For 12 crystals of space group P-1 that contain oxygen, we calculate the band gap and mean nearest-neighbour distance with PBEsol, running the calculations in the unnamed plane-wave code, and collect the results in the table below. Unlike the other columns, the mean atomic mass needs no calculation beyond the formula itself.

| crystal | mean atomic mass (u) | band gap (eV) | mean nearest-neighbour distance (Å) |
|---|---|---|---|
| CsKTl2O2 | 102.13 | 1.262 | 2.484 |
| TaNb2WO8 | 56.55 | 0.000 | 2.000 |
| NaLi3PbO4 | 35.00 | 1.495 | 1.989 |
| LuAgSb4O12 | 53.44 | 0.000 | 1.976 |
| LuTa4AgO12 | 66.59 | 2.412 | 1.914 |
| Ta2NiO6 | 57.40 | 0.909 | 1.848 |
| Nb2NiO6 | 37.83 | 0.859 | 1.842 |
| TaVO5 | 44.56 | 1.714 | 1.794 |
| LuAgAs4O12 | 43.03 | 0.590 | 1.747 |
| V2NiO6 | 28.51 | 0.601 | 1.727 |
| SrCaMg2O8 | 25.36 | 3.017 | 1.720 |
| Zn2AsHO5 | 31.85 | 2.452 | 1.603 |

The largest mean nearest-neighbour distance belongs to CsKTl2O2 (2.484 Å) and the smallest to Zn2AsHO5 (1.603 Å). Where the mean atomic mass is higher, the mean nearest-neighbour distance tends to be larger too.

With a mean atomic mass of 57.40 u, Ta2NiO6 outranks NaLi3PbO4 at 35.00 u. Its mean nearest-neighbour distance, however, comes out smaller: 1.848 Å for Ta2NiO6 against 1.989 Å for NaLi3PbO4. The series V2NiO6 1.727 Å, Nb2NiO6 1.842 Å, Ta2NiO6 1.848 Å changes a single element down its group, and the mean nearest-neighbour distance increases throughout.